Calculated lattice parameter a, Poisson's ratio and maximum zone-centre phonon frequency without LO shift for crystals with the spinel structure

For 8 crystals with the spinel structure the calculated lattice parameter a, Poisson's ratio and maximum zone-centre phonon frequency without LO shift are given below. The calculations used PBEsol and were run in Quantum ESPRESSO.

| crystal | a (Å) | Poisson's ratio | max. phonon at Γ, no LO shift (cm⁻¹) |
|---|---|---|---|
| Ge2SiN4 | 8.07 | 0.200 | 856.67 |
| ZnAl2O4 | 8.10 | 0.283 | 754.37 |
| MgAl2O4 | 8.11 | 0.280 | 742.48 |
| MgGa2O4 | 8.36 | 0.308 | 680.15 |
| Hf2SiN4 | 8.63 | 0.254 | 778.08 |
| Sc2CdO4 | 8.96 | 0.336 | 628.85 |
| Rb2MoO4 | 10.24 | 0.293 | 889.11 |
| CaCo2Se4 | 10.51 | 0.416 | 282.68 |

Crystals with a higher Poisson's ratio tend to have a lower maximum zone-centre phonon frequency without LO shift, though not in every case. For Rb2MoO4 and MgAl2O4 the order is different: Rb2MoO4 has the higher Poisson's ratio (0.293 versus 0.280), while its maximum zone-centre phonon frequency without LO shift (889.11 cm⁻¹) is higher than that of MgAl2O4 (742.48 cm⁻¹).